## Record of distance to the site's neighbours and change in volume per atom for indium-doped crystals

For 12 indium-doped crystals, the distance to the site's neighbours and change in volume per atom were calculated with r2SCAN using GPAW. The results are tabulated below.

```
crystal    crystal structure                      defect  mean distance to neighbours (Å)  change in volume (%)
Ga5Pd                 I4/mcm  In-doped, cell of 24 atoms                             2.84                   4.9
Ge2SiN4               P2_1/m  In-doped, cell of 28 atoms                             2.03                   3.5
NbSiAs                P4/nmm  In-doped, cell of 24 atoms                             2.67                   2.5
MgZnCd2O4                 Pm  In-doped, cell of 32 atoms                             2.08                   2.2
AlGeP                   P3m1  In-doped, cell of 24 atoms                             2.58                   1.9
SiGe                    Pmma  In-doped, cell of 32 atoms                             2.55                   1.8
Si7Sn                  P-43m  In-doped, cell of 32 atoms                             2.56                   1.7
HfGeSn2O8               Immm  In-doped, cell of 24 atoms                             2.13                   1.5
Ge                  P6_3/mmc  In-doped, cell of 32 atoms                             2.56                   1.5
Si5Ge7                    Cm  In-doped, cell of 36 atoms                             2.54                   1.3
Cr2CdSe4              spinel  In-doped, cell of 28 atoms                             2.61                   1.1
Pd                       fcc  In-doped, cell of 27 atoms                             2.78                   1.0
```

The change in volume per atom and the distance to the site's neighbours did not follow each other in any clear way here. At the top of the range for change in volume per atom stood In-doped Ga5Pd with 4.9 %, and at the bottom stood In-doped Pd with 1.0 %.